### Crystals that contain oxygen compared by volume per atom and density

VASP calculations at the optPBE-vdW level gave the volume per atom and density of the 10 crystals that contain oxygen listed here. Mean atomic masses are taken from the formula and were not calculated.

| crystal | structure | mean atomic mass (u) | volume per atom (Å³) | density (g/cm³) |
|---|---|---|---|---|
| MgO2 | Pa-3 | 18.77 | 9.7 | 3.2 |
| Al2O3 | R-3 | 20.39 | 9.2 | 3.7 |
| Al2O3 | R-3c | 20.39 | 8.8 | 3.9 |
| TiO2 | P4_2/mnm | 26.62 | 10.7 | 4.1 |
| NiO | rock salt | 37.35 | 9.4 | 6.6 |
| Cu2O | Pn-3m | 47.70 | 13.5 | 5.9 |
| CdO | rock salt | 64.20 | 13.7 | 7.8 |
| HfO2 | P4_2/mnm | 70.16 | 12.8 | 9.1 |
| HfO2 | rutile | 70.16 | 12.8 | 9.1 |
| Sr3SnO | Pm-3m | 79.51 | 27.7 | 4.8 |

The volume per atom ranges from 8.8 Å³ for Al2O3 (R-3c) to 27.7 Å³ for Sr3SnO. As a rule, a larger volume per atom goes with a higher mean atomic mass in this table. Compare MgO2 and Al2O3 (R-3): the volume per atom is 9.7 Å³ against 9.2 Å³, the mean atomic mass 18.77 u against 20.39 u, so MgO2 combines a larger volume per atom with a mean atomic mass that is lower.